Table of crystals that contain carbon: density of states near the Fermi level, mean nearest-neighbour distance and formation energy

Below, the density of states near the Fermi level, mean nearest-neighbour distance and formation energy of 10 crystals that contain carbon are shown. These values were obtained from MS-PBEl calculations in VASP.

| crystal | structure | DOS within 0.2 eV of the Fermi level (states/eV per atom) | mean nearest-neighbour distance (Å) | formation energy (eV/atom) |
|---|---|---|---|---|
| TaWSi2C4 | P3m1 | 0.39 | 1.95 | 0.186 |
| TiWSiC3 | P3m1 | 0.37 | 1.96 | 0.182 |
| V6CN2 | P-31m | 0.49 | 1.99 | −0.799 |
| Ni6Cu2C | Fm-3m | 0.99 | 2.01 | 0.087 |
| Ta2RuCN2 | Pm | 0.48 | 2.03 | −0.113 |
| Ta2VCN2 | Pm | 0.27 | 2.06 | −0.673 |
| TiMoCN | R3m | 0.37 | 2.12 | −0.666 |
| V3WSi2C2 | P3m1 | 0.56 | 2.18 | −0.370 |
| ZrTiCN | R3m | 0.29 | 2.22 | −1.295 |
| Ti2GaC | R-3m | 0.32 | 2.29 | −0.782 |

At the top of the range in formation energy stands TaWSi2C4, with 0.186 eV/atom. At the bottom stands ZrTiCN, with −1.295 eV/atom. The mean nearest-neighbour distance and the formation energy tend to move in opposite directions. A larger mean nearest-neighbour distance is mostly found with a lower formation energy. One exception is V3WSi2C2 compared with V6CN2: V3WSi2C2 has the larger mean nearest-neighbour distance of the two (2.18 Å against 1.99 Å), yet its formation energy is higher (−0.370 eV/atom against −0.799 eV/atom). The crystals that contain silicon number 3. A mean formation energy of −0.001 eV/atom is found for them, against −0.606 eV/atom for the rest. It cannot be concluded from calculations of this kind that every crystal listed can be made. Some of them exist only on paper.